# Table of formation energy, mean nearest-neighbour distance and lattice parameter c for crystals of space group Pmn2_1 that contain sulfur

Each row of the table is one of 19 crystals of space group Pmn2_1 that contain sulfur. The columns hold formation energy, mean nearest-neighbour distance and lattice parameter c. These were obtained from calculations with SevenNet-l3i5 in SevenNet 0.13.0.

| crystal | formation energy (eV/atom) | mean nearest-neighbour distance (Å) | c (Å) |
|---|---|---|---|
| La2SeSO | −2.6435 | 2.61 | 7.2563 |
| Zr2SO3 | −2.6517 | 2.26 | 7.1479 |
| GaAgHg2S4 | −0.3304 | 2.42 | 6.7486 |
| GaCd2AgS4 | −0.5825 | 2.41 | 6.7094 |
| ZnAg2SiS4 | −0.4932 | 2.27 | 6.5139 |
| Zn2SeS | −0.7495 | 2.39 | 6.4988 |
| Zn2GaAgS4 | −0.6542 | 2.35 | 6.4222 |
| ZnCu2GeSe2S2 | −0.4081 | 2.33 | 6.3562 |
| Cu2HgSiS4 | −0.3957 | 2.25 | 6.3002 |
| Li2ZnSiS4 | −1.0180 | 2.23 | 6.2396 |
| ZnCu2SiS4 | −0.5588 | 2.21 | 6.1475 |
| FeTeS | −0.2889 | 2.35 | 5.7610 |
| Ca2Zr2SO5 | −2.9481 | 2.20 | 5.7426 |
| CuAgAs2S2 | −0.1219 | 2.33 | 5.6850 |
| PbSO4 | −1.4518 | 1.66 | 5.0578 |
| HgSO4 | −1.0058 | 1.62 | 4.9852 |
| CdSO4 | −1.3608 | 1.62 | 4.9049 |
| CaSO4 | −2.1804 | 1.62 | 4.8882 |
| CuSO4 | −0.9934 | 1.57 | 4.8838 |

For La2SeSO, the lattice parameter c is 7.2563 Å. No other crystal in the table reaches this value. At the other end, CuSO4 has the smallest lattice parameter c, 4.8838 Å. As a rule, the mean nearest-neighbour distance is larger in crystals whose lattice parameter c is larger. The tendency does not hold for every pair. For Zr2SO3, the lattice parameter c is larger than for Zn2GaAgS4 (7.1479 Å and 6.4222 Å), but the mean nearest-neighbour distance is smaller (2.26 Å and 2.35 Å). The 3 crystals that contain selenium have a mean lattice parameter c of 6.7038 Å. The other crystals have a mean lattice parameter c of 5.8836 Å.